Table of formation energy and band gap for crystals of space group Pm that contain selenium

We ran r2SCAN calculations in GPAW for 9 crystals of space group Pm that contain selenium. The table shows the resulting formation energy and band gap. The mean atomic mass is not a calculated result. It follows from the formula.

```
crystal      formation energy (eV/atom)  band gap (eV)  mean atomic mass (u)
Mg3CdSe2S2                      -1.3688          2.602                  50.9
Mg6TeSe3S2                      -1.4435          2.394                  47.9
Ba2GeTeSe2S                     -1.5201          1.559                  95.0
Zn6TeSe3S2                      -0.8286          1.480                  68.4
Bi5Sb3Se12                      -0.3612          1.082                 117.9
Cd2Pb6Se5S3                     -0.6589          0.846                 122.4
AlInAg2Se4                      -0.5407          0.000                  84.2
TaNbSe5                         -0.5040          0.000                  95.5
Sn2Te3Se                        -0.1867          0.000                 116.5
```

Of the crystals listed, 5 contain sulfur. Their band gap averages 1.776 eV, against 0.271 eV for the others. Crystals with a larger band gap tend to have a lower formation energy. Not all crystals follow it. Mg3CdSe2S2 has a larger band gap than Ba2GeTeSe2S, 2.602 eV versus 1.559 eV. Its formation energy, however, is higher: -1.3688 eV/atom versus -1.5201 eV/atom. Compare Bi5Sb3Se12 with AlInAg2Se4 as well. The band gap is 1.082 eV for Bi5Sb3Se12 and 0.000 eV for AlInAg2Se4. So Bi5Sb3Se12 has the larger band gap. But the formation energy of Bi5Sb3Se12 (-0.3612 eV/atom) is higher than that of AlInAg2Se4 (-0.5407 eV/atom). This is a further exception.